### Calculated band gap, ionisation energy and electron affinity across films with (010) faces

The table below lists the band gap, ionisation energy and electron affinity of 10 films with (010) faces, all calculated with r2SCAN in the unnamed code.

```
crystal	crystal structure	film	band gap (eV)	ionisation energy (eV)	electron affinity (eV)
YS2(010)	C2/m	8.5 Å	2.2	5.2	3.01
In5Sb2AsP2(010)	Cm	8.7 Å	1.3	5.1	3.81
CdSiN2(010)	Pna2_1	13.3 Å	1.8	5.7	3.92
SiGeO4(010)	Cmmm	15.3 Å	3.1	8.0	4.92
Li2O(010)	Pnma	7.7 Å	3.1	4.1	0.97
SnSiO4(010)	Cmmm	6.4 Å	2.4	7.8	5.47
CdGeN2(010)	Pna2_1	3.4 Å	1.6	5.8	4.11
HfO2(010)	P2_1/c	10.4 Å	2.3	3.8	1.49
LuTaO4(010)	Pc	10.1 Å	4.2	7.6	3.46
Na2LiRh3O6(010)	C2/m	9.4 Å	0.2	3.6	3.45
```

SiGeO4(010) has the highest ionisation energy in the table, 8.0 eV, while Na2LiRh3O6(010) has the lowest, 3.6 eV. Where the electron affinity is larger, the ionisation energy tends to be higher too.

With an electron affinity of 3.92 eV, CdSiN2(010) outranks LuTaO4(010) at 3.46 eV. Its ionisation energy, however, comes out lower: 5.7 eV for CdSiN2(010) against 7.6 eV for LuTaO4(010). The mean ionisation energy reaches 7.2 eV in the 3 crystals that contain silicon and 5.0 eV in the remaining crystals. The electron affinity barely separates LuTaO4(010) (3.46 eV) from Na2LiRh3O6(010) (3.45 eV). The ionisation energy does, with 7.6 eV against 3.6 eV.